For 7 point defects in crystals that contain tantalum, the density of states near the Fermi level and maximum shift of a host atom come from calculations with r2SCAN in GPAW 26.7.0. The table collects them.

```
crystal,crystal structure,defect,DOS within 0.4 eV of the Fermi level (states/eV per atom),max. shift of a host atom (Å)
Ta2VC3,I4/mmm,"V vacancy, cell of 29 atoms",0.26,0.202
TiTaSi4,P2_1/m,"Ti vacancy, cell of 23 atoms",0.28,0.141
HfTa3C4,Pm-3m,"C vacancy (next to 2 Hf and 4 Ta), cell of 31 atoms",0.29,0.129
TaB2,P6/mmm,"H interstitial, cell of 25 atoms",0.30,0.081
Ta3Al5,P4/mmm,"Al vacancy (next to 8 Al and 4 Ta), cell of 31 atoms",0.35,0.058
Ta2C,CdI2 type,"C vacancy, cell of 26 atoms",0.36,0.039
Ta2WMoP4,Cm,"Mo-on-Ta antisite (site 1 of 2), cell of 24 atoms",0.43,0.027
```

Of all crystals in the table, the V vacancy in Ta2VC3 has the largest maximum shift of a host atom and the Mo-on-Ta antisite in Ta2WMoP4 the smallest. The order by maximum shift of a host atom is the exact reverse of the order by density of states near the Fermi level, without exception.